A table of crystals of space group C2/m with their net spin moments per atom

The values in the table were not taken from experiment but calculated with rVV10 in VASP: they gave the net spin moments per atom of 8 crystals of space group C2/m. The column for mean atomic mass did not come from the calculations. It was worked out from the formula.

```
crystal	net moment per atom (μB)	mean atomic mass (u)
MoCl3	0.000	50.6
CoCl2	0.000	43.3
NiI2	0.000	104.2
CdNiCl4	0.333	52.2
CrPS3	0.561	35.8
MnZnCl4	0.833	43.7
O	1.000	16.0
MnFeCl4	1.500	42.1
```

On the whole, the mean atomic mass was lower where the net spin moment per atom was larger. One exception was CdNiCl4. Its net spin moment per atom of 0.333 μB was larger than the 0.000 μB of CoCl2, but its mean atomic mass of 52.2 u was higher than the 43.3 u of CoCl2.